Computed band gap and mean nearest-neighbour distance of selected crystals of space group R3m that contain oxygen

Listed below are the band gap and mean nearest-neighbour distance of 18 crystals of space group R3m that contain oxygen. All values were obtained from PBE+D3(BJ) calculations in Quantum ESPRESSO.

```
crystal        band gap (eV)  mean nearest-neighbour distance (Å)
KClO3                   5.03                                1.779
Al2O3                   4.14                                1.873
LiPO3                   3.18                                1.563
RbIO3                   2.59                                2.089
AlBiO3                  2.52                                1.951
RbNaI2O8                2.43                                1.919
RbO3F                   2.26                                1.890
RbNaBr2O8               2.23                                1.840
AlGaO3                  1.97                                1.859
AlInO3                  0.58                                1.988
GaInO2                  0.20                                2.037
GaAgSeO                 0.00                                2.402
Li2Mg2CO                0.00                                2.131
AlCuSeO                 0.00                                2.186
Al2CO                   0.00                                1.913
AlGa3Ag4Se4O4           0.00                                2.362
AlAgSeO                 0.00                                2.319
Al3GaAg4Se4O4           0.00                                2.325
```

The band gap tends to decrease as the mean nearest-neighbour distance increases: crystals whose mean nearest-neighbour distance is larger mostly have a smaller band gap. One deviation concerns RbIO3 and AlGaO3: with 2.089 Å against 1.859 Å, RbIO3 has the larger mean nearest-neighbour distance, yet its band gap, 2.59 eV, is larger than the 1.97 eV of AlGaO3. The same deviation occurs for GaInO2 relative to Al2CO. The larger mean nearest-neighbour distance belongs to GaInO2 (2.037 Å vs. 1.913 Å), but its band gap is larger (0.20 eV vs. 0.00 eV). RbO3F and Al2CO have nearly the same mean nearest-neighbour distance (1.890 Å and 1.913 Å) but clearly different values of band gap (2.26 eV and 0.00 eV). Averaged over the 5 crystals that contain selenium, the band gap is 0.00 eV, while the other crystals give a mean of 2.09 eV.

Band gaps from PBE+D3(BJ) are commonly lower than experimental values.